**Computed minimum optical phonon frequency, mean nearest-neighbour distance and maximum zone-centre phonon frequency without LO shift for a set of crystals that contain phosphorus**

This table contains 9 crystals that contain phosphorus. For each, the minimum optical phonon frequency, mean nearest-neighbour distance and maximum zone-centre phonon frequency without LO shift were calculated with PET-OMat-S in UPET.

```
crystal            min. optical phonon at Γ (cm⁻¹)  mean nearest-neighbour distance (Å)  max. phonon at Γ, no LO shift (cm⁻¹)
Ga2SbP (R-3m)                                 57.7                                 2.66                                   174
Ag3Bi2PS6 (P-3m1)                           −246.8                                 2.73                                   261
CdGe2SnP4 (I-4)                               54.9                                 2.45                                   322
Ga3SbP4 (I-42m)                               74.0                                 2.44                                   349
MoP2 (Cmc2_1)                                181.4                                 2.28                                   499
Si3P4 (P6_3)                                  62.7                                 2.25                                   526
BeGeP2 (I-42d)                               135.9                                 2.22                                   600
KPS3 (C2/m)                                   40.4                                 2.29                                   636
AlBP2 (P-4m2)                                201.5                                 2.13                                   670
```

The minimum optical phonon frequency ranges from −246.8 cm⁻¹ for Ag3Bi2PS6 to 201.5 cm⁻¹ for AlBP2. As a tendency, the crystals with the larger mean nearest-neighbour distances have the lower minimum optical phonon frequencies. Ga2SbP and KPS3 depart from this tendency. The mean nearest-neighbour distance of Ga2SbP is larger (2.66 Å against 2.29 Å), but its minimum optical phonon frequency is higher (57.7 cm⁻¹ against 40.4 cm⁻¹).

Phonon frequencies below zero in this table are imaginary frequencies written with a negative sign. They indicate that this form of the structure is not stable.